Elemental crystals, with calculated density, longitudinal speed of sound and Debye temperature

The table below lists the density, longitudinal speed of sound and Debye temperature of 12 elemental crystals, all calculated with vdW-DF-cx in SIESTA.

```
crystal  structure  density (g/cm³)  longitudinal speed of sound (km/s)  elastic Debye temperature (K)
Sn        P6_3/mmc              5.5                               3.547                            199
Au             fcc             19.0                               3.561                            187
Se          P3_121              5.4                               3.619                            240
Pd             fcc             12.1                               4.669                            278
Ge        P4_32_12              5.6                               4.764                            348
Ge        P6_3/mmc              5.1                               4.777                            323
W              bcc             19.2                               5.315                            381
Cu             fcc              9.2                               5.333                            397
Ti             fcc              4.7                               5.991                            372
S            Pm-3m              3.1                               6.110                            313
Al             fcc              2.7                               6.779                            447
Si        P6_3/mmc              2.3                               8.564                            607
```

The highest density in the table belongs to W (19.2 g/cm³), and the lowest to Si (2.3 g/cm³). Taken as a whole, the entries with a higher longitudinal speed of sound show a lower density in most cases. One departure concerns W and Sn. The longitudinal speed of sound is 5.315 km/s for W and 3.547 km/s for Sn, while the density is 19.2 g/cm³ and 5.5 g/cm³ respectively, so the density of W is higher despite the higher longitudinal speed of sound. For Sn the longitudinal speed of sound is 3.547 km/s and the density 5.5 g/cm³. For Au the values are 3.561 km/s and 19.0 g/cm³, so only the density differs appreciably.